# Density and elastic constant C33 of crystals of four elements

The table lists density and elastic constant C33 for 16 crystals of four elements, calculated with MACE-MPA-0 in MACE. The mean atomic mass is not a result of the calculations, but follows directly from the chemical formula.

```
crystal,structure,density (g/cm³),C33 (GPa),mean atomic mass (u)
RbAlCuN2,P-4m2,4.000,81,40.80
RbKNb2O6,P4mm,4.024,22,40.64
Mg2Zn3Se4S,R3m,4.039,97,59.27
ScAl2GaSe6,R3,4.841,108,64.25
AlGa2Sb2As,P3m1,4.889,106,80.81
CoNi2RuSi8,R-3m,5.063,260,41.84
NaLaNb2O6,P4/mmm,5.558,348,44.37
Na2SnPbO4,P-6m2,5.575,119,54.49
MgGeSn2O6,R3,5.647,154,43.03
LaTiTeO2,P4/mmm,6.062,126,69.28
LaYIn2O6,P3m1,6.562,150,55.35
ScRuBi2O6,P4/mmm,8.335,263,66.00
Ta3Nb3P4C2,P-3m1,9.469,181,80.79
HfNbCr2N2,P4mm,9.618,407,67.23
WMoSiC,P3m1,10.646,335,79.97
HfAu2PbO4,P-3m1,10.889,161,105.45
```

Of all the entries, HfNbCr2N2 reaches the highest elastic constant C33 and RbKNb2O6 the lowest, with 407 GPa and 22 GPa respectively. As a rule, though not without exceptions, the elastic constant C33 is higher for crystals whose density is higher. The comparison of HfAu2PbO4 with NaLaNb2O6 runs against the tendency: the density of HfAu2PbO4 is higher (10.889 g/cm³ against 5.558 g/cm³), whereas its elastic constant C33 is lower (161 GPa against 348 GPa). Among the 3 crystals that contain aluminium, the elastic constant C33 averages 98 GPa. For the remaining crystals, the average is 202 GPa. For NaLaNb2O6 and Na2SnPbO4, the density is nearly equal (5.558 g/cm³ against 5.575 g/cm³), whereas the elastic constant C33 differs markedly (348 GPa against 119 GPa).